## Crystals that contain gallium: elastic constant C12 and elastic constant C33

Here we compare 13 crystals that contain gallium. For each, the table gives the elastic constant C12 and elastic constant C33. These were calculated with rVV10, using the unnamed plane-wave code.

| crystal | C12 (GPa) | C33 (GPa) |
|---|---|---|
| CrGa2S4 (P-3m1) | 43.9 | 62 |
| MnGa2S4 (P-3m1) | 32.2 | 59 |
| Ga4TeSe3 (P3m1) | 19.5 | 38 |
| GaBP2 (P-6m2) | 113.9 | 22 |
| GaGeTe3 (P-31m) | 27.7 | 31 |
| Ga3InSe4 (P3m1) | 23.0 | 37 |
| GaInSe2 (P6_3mc) | 20.7 | 41 |
| GaInS2 (P6_3mc) | 25.9 | 43 |
| Ga2CoS4 (P-3m1) | 42.2 | 62 |
| Ga4BiSb3 (I4mm) | 37.0 | 26 |
| GaAsP2Se6 (R3) | 34.3 | 28 |
| GaAsP2Te6 (R3) | 23.2 | 28 |
| GaInSe2 (R3m) | 21.4 | 38 |

The 4 crystals that contain sulfur have a mean elastic constant C33 of 56 GPa. The others have a mean of 32 GPa. For these crystals, the elastic constant C12 and the elastic constant C33 appear unrelated.